# Comparing effective hole mass and volume per atom in crystals that contain oxygen

Each row of the table is one of 6 crystals that contain oxygen, and the columns give the effective hole mass and volume per atom. These numbers were not measured but calculated, with PBEsol in VASP.

```
crystal    structure  hole mass (mₑ)  volume per atom (Å³)
HfSi2GeO8       Pmm2            1.56                 9.406
MgSc2O4       I4/mmm            1.05                10.743
HfSnO4        P4/mmm            0.90                10.793
ZrTiN2O           Cm            0.86                10.832
LaTi2TaO8      I-4m2            1.25                13.007
Cu7AgO4         C2/m            0.78                13.139
```

Comparing any two crystals in the table, the one with the larger effective hole mass will usually have the smaller volume per atom. This is a general pattern rather than a rule without exceptions. We can see an exception when we compare LaTi2TaO8 with HfSnO4. LaTi2TaO8 has the larger effective hole mass (1.25 mₑ against 0.90 mₑ), and yet its volume per atom of 13.007 Å³ is larger than the 10.793 Å³ of HfSnO4.